## Results for crystals that contain oxygen: density and band gap

Listed below are 18 crystals that contain oxygen together with their density and band gap. These values were obtained from PBE calculations in VASP. The mean atomic mass listed in the table is obtained from the formula and not from the calculations.

| crystal | structure | density (g/cm³) | mean atomic mass (u) | band gap (eV) |
|---|---|---|---|---|
| HfTiSi2N4O2 | P1 | 4.443 | 37 | 2.473 |
| SiCO4 | P-6m2 | 2.121 | 17 | 5.613 |
| Sr2TiSnO6 | P4mm | 5.505 | 44 | 2.711 |
| ZrHfO4 | Pmma | 6.428 | 56 | 3.969 |
| Hf2NbO6 | P-3m1 | 9.379 | 61 | 0.000 |
| Li2GaInO4 | C222_1 | 4.266 | 33 | 2.295 |
| Y2GeO5 | C2/c | 4.706 | 41 | 4.099 |
| YScB2O6 | R-3 | 3.740 | 25 | 4.459 |
| CaTiO3 | cubic perovskite | 3.848 | 27 | 1.863 |
| Zn5CdO6 | Pmm2 | 5.669 | 45 | 0.357 |
| La2Ti2O7 | Cmc2_1 | 5.640 | 44 | 2.947 |
| LiTi2O3 | P-3m1 | 4.384 | 25 | 0.000 |
| Ta2O5 | Pmm2 | 8.215 | 63 | 1.996 |
| SnSiO4 | Ima2 | 2.431 | 35 | 2.355 |
| ZrGe3O8 | C222 | 5.118 | 36 | 2.282 |
| ZnSn2PbO6 | Cm | 5.952 | 61 | 1.982 |
| Ca4P2O | I4/mmm | 2.574 | 34 | 1.275 |
| LaGaBi2O6 | R3 | 7.843 | 72 | 2.505 |

In general, crystals with a higher density also have a higher mean atomic mass, although the relation is not strict. The tendency is not followed by LiTi2O3 and SnSiO4. Here LiTi2O3 has the higher density, 4.384 g/cm³ compared with 2.431 g/cm³, while its mean atomic mass of 25 u is lower than the value of 35 u for SnSiO4. Density is mean atomic mass over volume per atom, so SnSiO4 can be less dense than LiTi2O3 while having heavier atoms. Its volume per atom of 23.997 Å³, against 9.512 Å³ for LiTi2O3, explains the difference. Averaged over the 3 crystals that contain silicon, the density is 2.998 g/cm³. For the others, the average is 5.551 g/cm³.

The calculations say nothing about whether these crystals can be made, and some of them have so far existed only on paper.